The following 8 sheets that contain zirconium are shown with ionisation energy, band gap and electron affinity. The calculations used HSE06 and were run in VASP. The structures were not relaxed with the method used here. They were relaxed with PBE first.

```
crystal        ionisation energy (eV)  band gap (eV)  electron affinity (eV)
Zr2PtSnSe8                      6.122            0.9                   5.190
Zr2SeS3                         6.593            1.6                   5.013
Zr2Hf2TeSe3S4                   5.977            1.0                   4.972
ZrHf3S8                         7.007            2.1                   4.943
Zr3Se5S                         6.184            1.3                   4.924
ZrHfSe4                         6.124            1.2                   4.908
Zr3HfTe4Se4                     5.040            0.2                   4.819
Zr4Te3SeS4                      5.187            0.5                   4.727
```

Where the band gap is larger, the ionisation energy is mostly higher as well. Zr2Hf2TeSe3S4 and Zr2PtSnSe8 go against this. The band gap of Zr2Hf2TeSe3S4 is larger, 1.0 eV against 0.9 eV. Yet its ionisation energy is lower, 5.977 eV against 6.122 eV. The table can be split by whether the crystals contain tellurium. The 3 that do have a mean band gap of 0.6 eV. The others have a mean of 1.4 eV.